The table below gives the mean nearest-neighbour distance, ionisation energy, minimum direct gap and electron affinity of 13 films with (100) faces, calculated with PBE in Quantum ESPRESSO.

| crystal | crystal structure | film | mean nearest-neighbour distance (Å) | ionisation energy (eV) | minimum direct gap (eV) | electron affinity (eV) |
|---|---|---|---|---|---|---|
| YSc2InN4(100) | I-4m2 | 7.0 Å | 2.2360 | 3.728 | 0.8 | 2.955 |
| Mg5ZnO6(100) | C2/m | 4.5 Å | 2.0844 | 3.918 | 0.6 | 3.357 |
| Al2GaInN4(100) | I-4 | 4.6 Å | 1.8362 | 4.640 | 0.6 | 4.087 |
| ZrO2(100) | P4_2/nmc | 16.3 Å | 2.0596 | 5.673 | 3.4 | 2.251 |
| Zn5Se3S2(100) | I-4m2 | 6.0 Å | 2.3624 | 5.737 | 2.0 | 3.765 |
| Cd3Se2S(100) | Imm2 | 8.6 Å | 2.5607 | 5.811 | 1.4 | 4.382 |
| CuBiSCl2(100) | Cmcm | 4.0 Å | 2.4677 | 6.037 | 1.6 | 4.447 |
| TaVO5(100) | Pmn2_1 | 9.4 Å | 1.7614 | 6.554 | 1.7 | 4.934 |
| TaSi2BiO8(100) | I-4m2 | 6.9 Å | 1.7310 | 6.665 | 2.8 | 3.904 |
| AlGa3O6(100) | – | 12 Å, Al at the surface | 1.8753 | 6.746 | 2.4 | 4.364 |
| TiSnO4(100) | I-4m2 | 3.9 Å | 1.9136 | 7.702 | 3.2 | 4.925 |
| TiGeO4(100) | P-42_1m | 4.6 Å | 1.8248 | 8.134 | 2.9 | 5.191 |
| MgZnF4(100) | Cmmm | 6.7 Å | 1.9771 | 9.171 | 4.5 | 4.785 |

- Of the crystals listed, TiGeO4(100) has the largest electron affinity, at 5.191 eV, and ZrO2(100) the smallest electron affinity, at 2.251 eV.
- Taken as a whole, the table suggests that a larger electron affinity usually accompanies a higher ionisation energy.
- One departure from the trend involves TaSi2BiO8(100) and Cd3Se2S(100). The ionisation energy is 6.665 eV for TaSi2BiO8(100) and 5.811 eV for Cd3Se2S(100), whereas the electron affinity is 3.904 eV and 4.382 eV respectively, so the electron affinity of TaSi2BiO8(100) is smaller despite its higher ionisation energy.
- ZrO2(100) and Zn5Se3S2(100) have almost the same ionisation energy (5.673 eV and 5.737 eV) but a clearly different electron affinity (2.251 eV and 3.765 eV).